# Data set on crystals of space group I4/mmm: elastic constant C44, basal-plane Drude plasma energy and basal-plane product of resistivity and mean free path

Listed below are 11 crystals of space group I4/mmm and their elastic constant C44, basal-plane Drude plasma energy and basal-plane product of resistivity and mean free path, each computed in VASP 6.6.1 with PBEsol.

| crystal | C44 (GPa) | basal-plane Drude plasma energy (eV) | basal-plane product of resistivity and mean free path (×10⁻¹⁶ Ω m²) |
|---|---|---|---|
| LuAu2 | 50.70 | 5.20 | 15.9 |
| ScAg2 | 55.67 | 4.50 | 15.6 |
| ZrRu2Si2 | 73.49 | 4.42 | 15.5 |
| InCuPd2 | 80.23 | 6.00 | 14.2 |
| Hf2Pd | 79.91 | 4.82 | 12.1 |
| Al3Mo2 | 101.13 | 4.53 | 11.4 |
| CaPd2Ge2 | 34.45 | 5.21 | 10.7 |
| NiCu2Ru | 113.83 | 3.63 | 10.5 |
| Ti3Ru2 | 91.76 | 4.68 | 10.1 |
| Nb2W3 | 98.37 | 7.57 | 7.4 |
| Cu2PtRh | 106.86 | 5.78 | 5.4 |

In general, the basal-plane product of resistivity and mean free path is smaller where the elastic constant C44 is higher. A counterexample is ZrRu2Si2, whose elastic constant C44 (73.49 GPa) is higher than that of CaPd2Ge2 (34.45 GPa) but whose basal-plane product of resistivity and mean free path (15.5 ×10⁻¹⁶ Ω m²) is larger than the value for CaPd2Ge2 (10.7 ×10⁻¹⁶ Ω m²). Of the crystals listed, NiCu2Ru has the highest elastic constant C44, 113.83 GPa, and CaPd2Ge2 has the lowest elastic constant C44, 34.45 GPa. A mean elastic constant C44 of 100.31 GPa is obtained for the 3 crystals that contain copper, compared with 73.19 GPa for the others.